Crystals of three elements: net spin moment per atom and band gap

The data cover 13 crystals of three elements. For each one the table gives the net spin moment per atom and band gap. We calculated them with LDA+U, using VASP. Structure relaxation was done with PBEsol prior to the calculations listed here.

```json
[
  {"crystal": "GdYGe2", "structure": "Amm2", "net moment per atom (μB)": 1.806, "band gap (eV)": 0.00},
  {"crystal": "DyNiSb", "structure": "half-Heusler", "net moment per atom (μB)": 1.664, "band gap (eV)": 0.00},
  {"crystal": "VAsF", "structure": "Cmmm", "net moment per atom (μB)": 0.760, "band gap (eV)": 0.00},
  {"crystal": "GdGa3O6", "structure": "R3", "net moment per atom (μB)": 0.700, "band gap (eV)": 2.73},
  {"crystal": "NaCoF4", "structure": "Cmmm", "net moment per atom (μB)": 0.667, "band gap (eV)": 1.85},
  {"crystal": "Y2Mn2O7", "structure": "Fd-3m", "net moment per atom (μB)": 0.545, "band gap (eV)": 1.28},
  {"crystal": "Rb3CrBr6", "structure": "I4/mmm", "net moment per atom (μB)": 0.300, "band gap (eV)": 1.61},
  {"crystal": "Ga2CuO4", "structure": "spinel", "net moment per atom (μB)": 0.143, "band gap (eV)": 0.00},
  {"crystal": "TiTaO4", "structure": "Cmmm", "net moment per atom (μB)": 0.100, "band gap (eV)": 0.00},
  {"crystal": "Sr2RhO4", "structure": "I4/mmm", "net moment per atom (μB)": 0.051, "band gap (eV)": 0.00},
  {"crystal": "GaCuO2", "structure": "P3m1", "net moment per atom (μB)": 0.040, "band gap (eV)": 0.00},
  {"crystal": "MgCr2O4", "structure": "I4_1/amd", "net moment per atom (μB)": 0.000, "band gap (eV)": 2.69},
  {"crystal": "Mg3MnO4", "structure": "C2/m", "net moment per atom (μB)": 0.000, "band gap (eV)": 2.59}
]
```

Mean net spin moment per atom: 0.197 μB for the 8 crystals that contain oxygen, 1.039 μB for the others. Knowing the band gap of a crystal here does not help predict its net spin moment per atom.